### Table of Fermi velocity and mean nearest-neighbour distance for crystals that contain aluminium

For 7 crystals that contain aluminium, the Fermi velocity and mean nearest-neighbour distance were calculated with r2SCAN+rVV10 using VASP, and the results are collected below.

```
crystal             mean Fermi velocity (×10⁵ m/s)  mean nearest-neighbour distance (Å)
AlOs2Mo (Heusler)                             3.64                                2.646
ThAl2 (P6/mmm)                                4.47                                2.786
MnAl (P4/mmm)                                 5.10                                2.629
AlRu (CsCl type)                              5.84                                2.580
ThAl (Cmcm)                                   3.70                                2.904
TiNbAl2 (Heusler)                             3.67                                2.765
ZrAl3 (Cu3Au type)                            7.52                                2.883
```

AlRu sits at the bottom of the mean nearest-neighbour distance range with 2.580 Å, and ThAl at the top with 2.904 Å. No clear trend connects Fermi velocity with mean nearest-neighbour distance in this set.